# Density and volume per atom of elemental crystals

We calculated the density and volume per atom of 8 elemental crystals with BLYP, using the unnamed plane-wave code, and the results are collected in the table.

```
crystal	structure	density (g/cm³)	volume per atom (Å³)
Hf	diamond	7.9	37.42
Ir	Pm-3m	17.8	17.93
Co	bcc	8.8	11.06
Cu	hcp	8.3	12.73
Sr	bcc	2.6	55.56
Al	C2/c	2.4	18.77
Y	fcc	4.4	33.47
Cu	bcc	8.3	12.76
```

Of all the crystals listed, Sr has the largest volume per atom (55.56 Å³) and Co the smallest (11.06 Å³). If we compare the volume per atom with the density, the one generally rises as the other falls, though not in every case. Hf does not fit this tendency: its volume per atom is larger than that of Al (37.42 Å³ against 18.77 Å³), yet its density is higher (7.9 g/cm³ against 2.4 g/cm³). Density is the mean atomic mass over the volume per atom. For Hf the volume per atom is larger than for Al, but the mean atomic mass is larger still, 178.49 u against 26.98 u, and so Hf ends up denser.